Crystals of space group P-1 that contain fluorine: band gap, density and volume per atom

The workflow computed band gap, density and volume per atom for 7 crystals of space group P-1 that contain fluorine. It used r2SCAN+rVV10 as the method and the unnamed code as the program. The results are collected in the following table. The column for mean atomic mass does not come from the calculations. It is derived from the formula of each crystal.

```
crystal,band gap (eV),density (g/cm³),mean atomic mass (u),volume per atom (Å³)
MnSb2F12,2.5,4.395,35,13.259
PTeH2C8F3,1.2,2.637,21,13.167
PbH22C16Br6N2F2,1.3,2.663,20,12.305
SnH22C16Br6N2F2,2.5,2.450,18,12.150
SiH22C16Br6N2F2,2.8,2.283,16,11.696
PH20C20S12O4F6,0.0,1.943,14,11.588
PH2C8OF3,1.5,1.939,13,11.535
```

Sorted by mean atomic mass, the crystals stand in exactly the same order as sorted by volume per atom. There is no exception. The volume per atom ranges from 11.535 Å³ for PH2C8OF3 to 13.259 Å³ for MnSb2F12.